### Data set on crystals of three elements: band gap, volume per atom and formation energy

Listed below are 14 crystals of three elements and their band gap, volume per atom and formation energy, each computed in Quantum ESPRESSO 7.5 with PBE+D3(BJ).

```
crystal,structure,band gap (eV),volume per atom (Å³),formation energy (eV/atom)
GaSbAs2,P3m1,0.000,27.82,0.06
Ga2SeS2,P-3m1,0.000,22.48,-0.45
Al2CO,F-43m,0.000,11.50,-1.09
Al8Se7S,P3m1,1.170,24.09,-0.68
Al6SiGe,P-6m2,0.000,15.91,0.10
BiSbS3,C2/m,0.505,23.99,-0.39
GaIn2Se3,C2/m,0.793,24.84,-0.47
LaIBr,P-3m1,0.000,35.87,-1.83
Hg2IO,C2/c,0.838,25.77,-0.40
SrCaF4,P4/nmm,5.476,16.22,-3.70
RbCaBr3,cubic perovskite,4.161,35.94,-2.18
ZnPO3,R3,1.916,14.49,-1.50
NaGaBr4,Cmcm,3.157,33.13,-1.29
NaHS,P2_1/m,3.349,16.34,-0.79
```

No clear relation between formation energy and volume per atom is apparent in this table. The mean volume per atom is 34.98 Å³ among the 3 crystals that contain bromine and 20.31 Å³ among those that do not. Of the crystals listed, RbCaBr3 has the largest volume per atom, 35.94 Å³, and Al2CO has the smallest volume per atom, 11.50 Å³.